**Calculated formation energy, mean nearest-neighbour distance and density of crystals that contain molybdenum**

For 9 crystals that contain molybdenum, we calculated the formation energy, mean nearest-neighbour distance and density with PBEsol, using VASP 6.6.1, and gathered the results in the table. The mean atomic mass is simply worked out from the formula, not calculated like the other properties.

```
crystal,structure,formation energy (eV/atom),mean atomic mass (u),mean nearest-neighbour distance (Å),density (g/cm³)
CoPtMo6,Pm-3,-0.02,104,2.4836,11.7
TiMo3,R-3m,-0.11,84,2.6913,9.1
ZrIrMo2Si4,Pm,-0.45,73,2.4815,8.3
Cr2RuMoN4,Pmm2,-0.33,45,2.0028,8.3
W3MoO12,P4/mmm,-2.13,52,1.9003,6.3
NbMo3N4,Cmmm,-0.51,55,2.1297,9.1
Ta2MoSi6,I4/mmm,-0.53,70,2.6312,8.2
Re3MoTe4S4,R3m,-0.49,108,2.4859,8.5
VCr2MoN4,Pmm2,-0.86,38,2.0382,7.5
```

Here mean nearest-neighbour distance and mean atomic mass go hand in hand. Where the mean nearest-neighbour distance is larger, the mean atomic mass is usually higher too. Compare TiMo3 with Re3MoTe4S4. TiMo3 has a larger mean nearest-neighbour distance, 2.6913 Å against 2.4859 Å, and still its mean atomic mass, at 84 u, is lower than that of Re3MoTe4S4, at 108 u. The mean nearest-neighbour distance barely differs between CoPtMo6 (2.4836 Å) and ZrIrMo2Si4 (2.4815 Å), but the mean atomic mass clearly does, at 104 u and 73 u.